## Formation energy and volume per atom of crystals that contain copper: calculated values

The table lists the formation energy and volume per atom of 9 crystals that contain copper, as calculated with PET-OMat-S in UPET.

```
crystal        structure  formation energy (eV/atom)  volume per atom (Å³)
LaCu2Si             R-3m                     -0.3923                 18.58
Al5Ni2Cu3             Cm                     -0.3765                 13.48
CaCu2Ge2          I4/mmm                     -0.3747                 17.65
CoCu2PbSe4         I-42m                     -0.1969                 23.64
AlGaCu2Rh2Ru2       P4mm                     -0.1885                 13.39
CuBS2                R3m                     -0.1178                 14.76
V3Cu2             I4/mmm                      0.0251                 12.89
Co2Ni3Cu3          P-4m2                      0.0866                 11.16
TaCu6W             P-6m2                      0.2946                 13.17
```

Of all entries, CoCu2PbSe4 has the largest volume per atom, at 23.64 Å³, while Co2Ni3Cu3 has the smallest, at 11.16 Å³. A tendency is seen for the formation energy to fall as the volume per atom rises: a larger volume per atom mostly goes with a lower formation energy.

An exception is found in CoCu2PbSe4 and Al5Ni2Cu3: the volume per atom of CoCu2PbSe4 is larger (23.64 Å³ against 13.48 Å³), yet its formation energy is higher (-0.1969 eV/atom against -0.3765 eV/atom). The volume per atom is nearly the same for AlGaCu2Rh2Ru2 (13.39 Å³) and TaCu6W (13.17 Å³), but the formation energy differs clearly: -0.1885 eV/atom against 0.2946 eV/atom.